**Germanium-doped crystals compared by change in volume per atom, substitution energy and distance to the site's neighbours**

The table below lists the change in volume per atom, substitution energy and distance to the site's neighbours of 7 germanium-doped crystals. I calculate all values with PBE in the unnamed code.

| crystal | crystal structure | defect | change in volume (%) | substitution energy (eV) | mean distance to neighbours (Å) |
|---|---|---|---|---|---|
| La3Ga2In3Tl | P3 | Ge-doped, cell of 27 atoms | -0.20 | -0.31 | 3.1801 |
| Cs3Sb2Br9 | P-3m1 | Ge-doped, cell of 28 atoms | -2.74 | 0.70 | 2.7517 |
| Al2InSb3 | Cm | Ge-doped, cell of 24 atoms | 1.12 | 0.92 | 2.7821 |
| Ta2AsP | Imm2 | Ge-doped, cell of 36 atoms | 0.62 | 1.67 | 2.6142 |
| Al4GaP5 | Imm2 | Ge-doped, cell of 30 atoms | 0.36 | 2.06 | 2.4336 |
| B2PN | P3m1 | Ge-doped, cell of 36 atoms | 0.51 | 2.37 | 1.9739 |
| InN | wurtzite | Ge-doped, cell of 36 atoms | 3.82 | 2.63 | 2.5234 |

The distance to the site's neighbours is largest for Ge-doped La3Ga2In3Tl, at 3.1801 Å, and smallest for Ge-doped B2PN, at 1.9739 Å. Crystals with a larger distance to the site's neighbours mostly have a lower substitution energy, though not without exception. Against this tendency, Ge-doped Al2InSb3 has a larger distance to the site's neighbours than Ge-doped Cs3Sb2Br9 (2.7821 Å against 2.7517 Å) and yet a higher substitution energy (0.92 eV against 0.70 eV). The mean distance to the site's neighbours is 2.3406 Å among the crystals that contain phosphorus (there are 3) and 2.8093 Å among the others.

Each defect is neutral, and its energy is for atoms exchanged with the pure elements.